### Films with (110) faces that contain cobalt: work function, net spin moment per atom and density of states near the Fermi level

The table below lists the work function, net spin moment per atom and density of states near the Fermi level of 8 films with (110) faces that contain cobalt, calculated with LDA in GPAW. These values were computed on structures that had already been relaxed with PBE.

```
crystal	crystal structure	film	work function (eV)	net moment per atom (μB)	DOS within 0.2 eV of the Fermi level (states/eV per atom)
FeCo(110)	CsCl type	6.0 Å	4.3	2.24	0.9
Co(110)	fcc	6.2 Å	3.9	1.72	1.3
FeCo2Pt(110)	–	8 Å, Pt at the surface	5.7	1.63	1.2
Fe3CoB2(110)	Fmm2	3.6 Å	4.3	1.24	1.0
AlFeCo2(110)	–	8 Å, Al at the surface	4.9	1.23	0.7
FeCo2Si(110)	Heusler	6.0 Å	4.8	1.17	0.9
TiFeCo2(110)	–	8 Å, Ti at the surface	4.6	1.08	0.9
HfGa2Co3(110)	–	12 Å, Hf at the surface	4.4	0.00	0.6
```

There is a general tendency for the density of states near the Fermi level and the net spin moment per atom to rise together, though not in every case. FeCo2Pt(110) and FeCo(110) go against this. The density of states near the Fermi level of FeCo2Pt(110) is higher (1.2 states/eV per atom against 0.9 states/eV per atom), but its net spin moment per atom is smaller than that of FeCo(110) (1.63 μB against 2.24 μB). Of all the crystals here, FeCo(110) has the largest net spin moment per atom (2.24 μB), while HfGa2Co3(110) has the smallest (0.00 μB).